Calculated mean nearest-neighbour distances of crystals of space group Cm that contain carbon

The table below lists the mean nearest-neighbour distances of 7 crystals of space group Cm that contain carbon, as calculated with PBEsol in VASP 6.6.1. The mean atomic mass is determined by the formula alone and does not come from the calculations.

| crystal | mean atomic mass (u) | mean nearest-neighbour distance (Å) |
|---|---|---|
| Si7Ge3C2 | 36.5 | 2.129 |
| ZrHf4W3C8 | 90.8 | 2.210 |
| Nb3AlC2N2 | 44.7 | 2.147 |
| Si7Ge4C | 41.6 | 2.229 |
| Ta3Si4Ge2C5 | 61.5 | 1.974 |
| HfTa2Nb3C6 | 74.3 | 2.222 |
| Si2Ge5C3 | 45.5 | 2.034 |

The smallest mean nearest-neighbour distance is obtained for Ta3Si4Ge2C5, with 1.974 Å, and the largest for Si7Ge4C, with 2.229 Å. Within this table, the mean nearest-neighbour distance gives no clear indication of the mean atomic mass. The mean nearest-neighbour distance is nearly the same for Si7Ge4C and HfTa2Nb3C6, at 2.229 Å and 2.222 Å. Their mean atomic mass, however, is 41.6 u and 74.3 u.